The following table holds the band gap and mean nearest-neighbour distance of 14 sheets that contain zirconium. Each value was obtained from a GFN1-xTB calculation in tblite 0.8.0.

```
crystal	band gap (eV)	mean nearest-neighbour distance (Å)
Zr3PtSe8	0.253	2.64
Zr2TaNbSe4S4	0.000	2.46
Zr2TiSe6	0.000	2.59
ZrW2MoSe4S4	0.194	2.48
Zr2PtSnS8	0.800	2.47
ZrNbWS6	0.000	2.44
Zr4SeS7	1.024	2.55
Zr3PtSeS7	0.603	2.50
ZrTiSe4	0.000	2.57
ZrTiWS6	0.000	2.42
Zr3Se2S4	0.941	2.56
ZrHfPt2Se8	0.514	2.59
Zr3TiSe4S4	0.378	2.51
Zr2PtSe2S4	0.766	2.52
```

Averaged over the 3 crystals that contain tungsten, the band gap is 0.065 eV. For the remaining crystals the mean is 0.480 eV. The band gap and the mean nearest-neighbour distance show no clear relation in this table.